Density and effective electron mass, crystals of four elements

Listed here are 13 crystals of four elements and their density and effective electron mass, each value calculated by GPAW with LDA.

```
crystal,structure,density (g/cm³),electron mass (mₑ)
AlCdS2Cl,P2/m,3.711,0.24
AlGa2As2P,I-4m2,4.456,0.08
CdSnPbCl6,P312,4.532,0.36
ZnCdSeS,R3m,5.313,0.10
Mg2GeSnO6,R3,5.472,0.32
In2SiGeO7,Cm,5.534,0.31
LuZn3As2P,P-6m2,5.540,0.09
ScTaGe2O6,Fm-3m,6.316,0.28
BaCuSeF,P4/nmm,6.497,0.41
ScBiTeSe2,R3m,6.731,1.04
Ba2TaAlO6,Fm-3m,7.837,0.78
HfPtSe2S2,Pm,8.130,0.49
W2Te2SeS,P3m1,9.682,0.51
```

A higher density generally goes with a larger effective electron mass here, though not in every case. LuZn3As2P and CdSnPbCl6 go against this: LuZn3As2P has the higher density (5.540 g/cm³ against 4.532 g/cm³) but the smaller effective electron mass (0.09 mₑ against 0.36 mₑ). ScTaGe2O6 and Mg2GeSnO6 give another counterexample. The density of ScTaGe2O6, 6.316 g/cm³, is higher than the 5.472 g/cm³ of Mg2GeSnO6, while the effective electron mass of ScTaGe2O6, 0.28 mₑ, is smaller than the 0.32 mₑ of Mg2GeSnO6. Density averages 4.519 g/cm³ over the 3 crystals that contain cadmium and 6.620 g/cm³ over the remaining ones. The highest density belongs to W2Te2SeS (9.682 g/cm³), the lowest density to AlCdS2Cl (3.711 g/cm³). LDA usually gives volumes slightly smaller than measured, and so densities slightly too high. Calculations like these say nothing on whether all the crystals can be made. Some of them exist only on paper.